Calculations with r2SCAN in VASP give the density of states near the Fermi level, defect formation energy and maximum shift of a host atom of the 15 point defects in crystals that contain nitrogen listed in the table below.

| crystal | crystal structure | defect | DOS within 0.4 eV of the Fermi level (states/eV per atom) | defect formation energy (eV) | max. shift of a host atom (Å) |
|---|---|---|---|---|---|
| AlIn3PN3 | P3m1 | N interstitial, cell of 33 atoms | 0.124 | 1.087 | 1.02 |
| TiN | rock salt | N interstitial, cell of 33 atoms | 0.380 | 4.700 | 0.65 |
| Hf3TiN4 | Pm-3m | H interstitial, cell of 33 atoms | 0.344 | 1.626 | 0.16 |
| TaBiSN2 | P-6m2 | S vacancy (6-fold site), cell of 29 atoms | 0.189 | 1.270 | 0.11 |
| ZrTi2N3 | P-3m1 | Ti vacancy, cell of 23 atoms | 0.341 | 3.524 | 0.11 |
| ZrNb3C2N2 | P3m1 | N vacancy (next to 6 Nb), cell of 31 atoms | 0.354 | 2.340 | 0.11 |
| ZrHfN2 | P-6m2 | N vacancy, cell of 35 atoms | 0.266 | 3.799 | 0.09 |
| Hf4CN3 | Pm-3m | Hf vacancy (next to 6 N), cell of 31 atoms | 0.207 | 2.220 | 0.09 |
| Hf4C3N | Pm-3m | C vacancy, cell of 31 atoms | 0.180 | 1.969 | 0.09 |
| TaNbIn2N4 | P-6m2 | In-on-Nb antisite, cell of 32 atoms | 0.197 | 4.865 | 0.08 |
| Zr2Hf2C3N | R-3m | N vacancy, cell of 31 atoms | 0.173 | 3.969 | 0.05 |
| W2MoN3 | P-6m2 | N vacancy (next to 6 W), cell of 23 atoms | 0.481 | 0.354 | 0.04 |
| ZrHf4N5 | I4/m | N vacancy (next to 5 Hf and 1 Zr), cell of 29 atoms | 0.309 | 3.650 | 0.04 |
| Zr2HfCN2 | P3m1 | Hf-on-Zr antisite (next to 6 N), cell of 24 atoms | 0.281 | -0.076 | 0.04 |
| Zr3HfC3N | R3m | Hf-on-Zr antisite (site 1 of 3), cell of 32 atoms | 0.163 | -0.190 | 0.02 |

The maximum shift of a host atom and the defect formation energy do not appear to be related in any clear way for these crystals. The maximum shift of a host atom spans a range from 0.02 Å for the Hf-on-Zr antisite in Zr3HfC3N up to 1.02 Å for the N interstitial in AlIn3PN3.